Calculations with WC in Elk gave the densities of states near the Fermi level of 17 crystals that contain hafnium, which are listed in the table. The structures used here had first been relaxed with r2SCAN. The mean atomic mass was worked out from the formula and was not part of the computed results.

| crystal | structure | DOS within 0.2 eV of the Fermi level (states/eV per atom) | mean atomic mass (u) |
|---|---|---|---|
| HfW | R-3m | 1.33 | 181 |
| HfW | CsCl type | 1.57 | 181 |
| HfW | P4/mmm | 1.04 | 181 |
| ZrHf | WC type | 0.98 | 135 |
| HfTa3Si2Ge2 | Pm | 0.54 | 115 |
| HfInCu2 | Heusler | 0.33 | 105 |
| HfSi | Cmmm | 0.47 | 103 |
| Hf2TeN2 | P-3m1 | 0.12 | 103 |
| HfTa2SiC2 | P-3m1 | 0.60 | 99 |
| HfW2C3 | P-3m1 | 0.45 | 97 |
| ZrHfN | Cmmm | 0.47 | 95 |
| HfZn3Ga3 | R-3m | 0.27 | 83 |
| HfMo2C3 | P-3m1 | 0.53 | 68 |
| HfNb2C3 | P-3m1 | 0.31 | 67 |
| HfTi3Si2Ge2 | Pm | 0.31 | 65 |
| Ba2HfRuO6 | P4/mmm | 0.40 | 65 |
| HfV2C3 | P-3m1 | 0.39 | 53 |

A higher mean atomic mass tended to go with a higher density of states near the Fermi level in this table. Not every pair followed it. HfInCu2 had a higher mean atomic mass than HfMo2C3 (105 u against 68 u), but a density of states near the Fermi level of 0.33 states/eV per atom, which was lower than the 0.53 states/eV per atom of HfMo2C3. At the two ends of the range of density of states near the Fermi level stood HfW (CsCl type) with 1.57 states/eV per atom and Hf2TeN2 with 0.12 states/eV per atom. Averaged over the 4 crystals that contain tungsten, the density of states near the Fermi level was 1.10 states/eV per atom. For the remaining crystals the mean was 0.44 states/eV per atom.